Calculated band gap, ionisation energy and electron affinity of films that contain gallium

Calculations with AM05, carried out in SIESTA, give the band gap, ionisation energy and electron affinity of the 11 films that contain gallium listed below. Prior to the calculations reported here, each structure was relaxed with PBEsol.

```
crystal             crystal structure                    film  band gap (eV)  ionisation energy (eV)  electron affinity (eV)
Ga2O3(0001)                      R-3c                   6.7 Å          3.208                   7.157                    3.95
Al3GaO6(0001)                       –  9 Å, Ga at the surface          4.088                   6.348                    2.26
GaInS3(010)                        Cc                   6.7 Å          1.691                   6.199                    4.51
Ga3AlN4(11-20)                   P3m1                   4.7 Å          1.541                   5.409                    3.87
AlGaIn3P5(010)                     Cm                   6.0 Å          0.560                   5.224                    4.66
AlGa2In2As5(11-20)                R3m                   4.1 Å          1.727                   5.148                    3.42
Al2GaIn2As5(11-20)                R3m                   8.3 Å          1.164                   4.991                    3.83
Al2GaP2N(100)                    Imm2                   5.4 Å          0.172                   4.912                    4.74
GaIn2As3(100)                    Imm2                   6.3 Å          0.410                   4.814                    4.40
GaInSb2(11-20)                   P3m1                   6.7 Å          0.555                   4.747                    4.19
GaIn2Sb3(11-20)                  P3m1                   9.0 Å          0.784                   4.439                    3.66
```

With 7.157 eV, Ga2O3(0001) shows the highest ionisation energy of the set, whereas GaIn2Sb3(11-20), at 4.439 eV, shows the lowest ionisation energy. On the whole, a larger band gap goes with a higher ionisation energy in this table. GaIn2Sb3(11-20) and Al2GaP2N(100) run against this tendency: the band gap of GaIn2Sb3(11-20) is larger (0.784 eV against 0.172 eV), yet its ionisation energy is lower (4.439 eV against 4.912 eV). Taken on their own, the 7 crystals that contain indium give a mean ionisation energy of 5.080 eV, against 5.957 eV for the rest.